Results for crystals of space group Pmmm that contain silicon: lattice parameter a, lattice parameter b, Fermi velocity and density

This memo reports the lattice parameter a, lattice parameter b, Fermi velocity and density of 7 crystals of space group Pmmm that contain silicon. All values were calculated with PBEsol using SIESTA.

```
crystal	a (Å)	b (Å)	mean Fermi velocity (×10⁵ m/s)	density (g/cm³)
Ti2ZnSi	2.7406	3.8559	3.054	5.45
TiVSi2	3.4090	3.7689	3.673	4.79
TiPdSi2	3.5322	3.9535	4.443	6.29
TiPtSi2	3.5024	3.8558	4.520	8.87
NbPtSi2	3.2465	4.2101	4.917	9.90
ZrWSi2	3.4920	3.9319	5.434	8.70
HfPtSi2	3.6284	4.0120	5.743	11.71
```

The data indicate that density and Fermi velocity tend to increase together. A higher density is mostly accompanied by a higher Fermi velocity. One exception is Ti2ZnSi, compared with TiVSi2. Although the density of Ti2ZnSi is higher (5.45 g/cm³ against 4.79 g/cm³), its Fermi velocity (3.054 ×10⁵ m/s) is lower than that of TiVSi2 (3.673 ×10⁵ m/s). Separating the 4 crystals that contain titanium from the rest gives mean Fermi velocities of 3.922 ×10⁵ m/s and 5.365 ×10⁵ m/s, respectively. At 5.743 ×10⁵ m/s, the Fermi velocity of HfPtSi2 is the highest in this set. That of Ti2ZnSi, at 3.054 ×10⁵ m/s, is the lowest.